I calculated the effective hole masses of 8 crystals of three elements with vdW-DF3-opt1. The program used was Quantum ESPRESSO. The results are collected in the table. The atomic positions and cells were relaxed with HSE06 beforehand. The mean atomic mass depends only on the chemical formula. It is therefore not a calculated property.

\begin{tabular}{lrrr}
\hline
crystal & structure & mean atomic mass (u) & hole mass (mₑ) \\
\hline
SiC3N4 & Pm & 15.02 & 0.710 \\
SiCN2 & Pmn2\_1 & 17.03 & 0.570 \\
Si3CN4 & Pm & 19.04 & 0.595 \\
MgTiO3 & R3c & 24.03 & 1.904 \\
Mg3CdSe4 & P-43m & 62.65 & 0.426 \\
MgCdSe2 & P-4m2 & 73.66 & 0.334 \\
MgCd3Se4 & P-43m & 84.68 & 0.241 \\
MgCd4Te5 & R3m & 111.19 & 0.179 \\
\hline
\end{tabular}

The columns for mean atomic mass and effective hole mass show a trend. The effective hole mass mostly decreases as the mean atomic mass increases. The trend does not hold for MgTiO3 and SiCN2. MgTiO3 has a mean atomic mass of 24.03 u, while SiCN2 has 17.03 u. However, MgTiO3 has an effective hole mass of 1.904 mₑ, which is larger than the 0.570 mₑ of SiCN2. Of the crystals in the table, 4 contain cadmium. Their mean effective hole mass is 0.295 mₑ. The mean effective hole mass of all others is 0.945 mₑ. Among these crystals, the effective hole mass is largest for MgTiO3, with 1.904 mₑ. It is smallest for MgCd4Te5, with 0.179 mₑ.